The following table contains calculated Debye temperature, minimum optical phonon frequency and lattice parameter a for 7 crystals of space group P-42m. The calculations were done with Stillinger-Weber in LAMMPS.

```
crystal     elastic Debye temperature (K)  min. optical phonon at Γ (cm⁻¹)  a (Å)
Zn2CdHgS4                          270.22                             95.2   5.65
Zn4TeSe2S                          296.13                            105.0   5.73
Zn4Te2SeS                          286.20                             93.3   5.82
Hg4TeSe2S                          164.57                             58.6   6.13
Cd4Te2SeS                          226.42                             78.5   6.18
Hg4Te2SeS                          154.06                             53.6   6.20
ZnCdHg2Te4                         164.85                             56.3   6.36
```

There is a general tendency for the lattice parameter a to be smaller when the minimum optical phonon frequency is higher. This does not hold for Zn4TeSe2S and Zn2CdHgS4. Although the minimum optical phonon frequency of Zn4TeSe2S is higher (105.0 cm⁻¹ compared with 95.2 cm⁻¹), its lattice parameter a of 5.73 Å is larger than the 5.65 Å of Zn2CdHgS4. The smallest lattice parameter a in this set is that of Zn2CdHgS4 (5.65 Å), and the largest is that of ZnCdHg2Te4 (6.36 Å). Replacing one element by the elements below it in the same group raises the lattice parameter a at every step, as the series Zn4Te2SeS 5.82 Å, Cd4Te2SeS 6.18 Å, Hg4Te2SeS 6.20 Å shows.